## Table of substitution energy and change in volume per atom for point defects in crystals that contain selenium

The substitution energy and change in volume per atom in this table belong to 18 point defects in crystals that contain selenium and result from calculations with rev-vdW-DF2 in VASP 6.6.1.

```
crystal      crystal structure                                                              defect  substitution energy (eV)  change in volume (%)
NbMoSe4                  P-6m2                                          Bi-doped, cell of 24 atoms                       4.2                   4.9
Pt3TeSe2S3                  Cm                                          In-doped, cell of 27 atoms                       0.2                   3.4
NbMoTe2Se2                P3m1                                          Al-doped, cell of 24 atoms                       1.7                   2.7
W4SeS7                    P3m1                                          Bi-doped, cell of 36 atoms                       3.0                   2.4
TaSnSe2S2                   Pm                                          Sb-doped, cell of 24 atoms                       0.9                   2.2
Ge2SeS                  Pmn2_1                                          Sn-doped, cell of 32 atoms                      -0.4                   1.2
VSbSe4                   P-6m2  Sn-doped, +2% biaxial strain in the (0001) plane, cell of 24 atoms                       2.2                   0.6
Mo2Se3S                   P3m1                                          Br-doped, cell of 24 atoms                       1.0                   0.1
ZrPt2Se6                 P-3m1                                          Hf-doped, cell of 36 atoms                       0.1                   0.1
W4Te7Se                     Pm                                          Mo-doped, cell of 24 atoms                      -0.6                  -0.1
TaWSe2S2                  P3m1                                           P-doped, cell of 24 atoms                       1.7                  -0.1
WSeS                     P-6m2                                          Fe-doped, cell of 24 atoms                       2.6                  -0.5
W2Te3Se                   P3m1                                          Sb-doped, cell of 24 atoms                       1.1                  -0.7
Ge2Sn2Te3Se                 Pm                                          In-doped, cell of 32 atoms                       0.3                  -0.7
TaMoSe3S                  P3m1                                           N-doped, cell of 24 atoms                       2.0                  -0.9
TaMoTeSe3                 P3m1                                          Sb-doped, cell of 24 atoms                       0.5                  -1.3
BiSb3Se6                   R3m                                          Mg-doped, cell of 30 atoms                      -1.6                  -1.6
ZrSe2                CdI2 type                                          Ge-doped, cell of 27 atoms                       3.3                  -1.8
```

This set of crystals shows no clear link between change in volume per atom and substitution energy. The change in volume per atom is largest for Bi-doped NbMoSe4, at 4.9 %, and smallest for Ge-doped ZrSe2, at -1.8 %. The defect energies assume neutral defects and atoms exchanged with the pure elements.